## Densities for a set of crystals of two elements

Here we consider 12 crystals of two elements and report their densities, which were calculated at the PBEsol+D3(BJ) level with the unnamed code. The column for mean atomic mass is derived from the chemical formula rather than from the calculations.

| crystal | structure | density (g/cm³) | mean atomic mass (u) |
|---|---|---|---|
| Ta2C | CdI2 type | 15.6 | 124.64 |
| InPd | CsCl type | 11.1 | 110.62 |
| HgS | rock salt | 9.9 | 116.33 |
| HgTe | P3_221 | 9.8 | 164.09 |
| GaSb | I-4m2 | 7.3 | 95.74 |
| YCu | CsCl type | 6.6 | 76.23 |
| GaN | wurtzite | 6.2 | 41.87 |
| MnS | zinc blende | 5.0 | 43.50 |
| NiSi2 | fluorite | 5.0 | 38.29 |
| InP | zinc blende | 4.9 | 72.90 |
| TiO2 | P4_2/mnm | 4.3 | 26.62 |
| BN | zinc blende | 3.6 | 12.41 |

At one end of the range stands Ta2C, with a density of 15.6 g/cm³, and at the other BN, with 3.6 g/cm³. Crystals with a higher mean atomic mass tend to have a higher density as well. Not every pair follows this pattern. Although HgTe has a higher mean atomic mass than InPd, 164.09 u versus 110.62 u, its density of 9.8 g/cm³ is lower than that of InPd, which is 11.1 g/cm³. It may seem surprising that HgTe is less dense than InPd while having heavier atoms. The explanation is the volume per atom: 27.9 Å³ for HgTe against 16.5 Å³ for InPd. As density equals mean atomic mass divided by volume per atom, the extra room settles the comparison.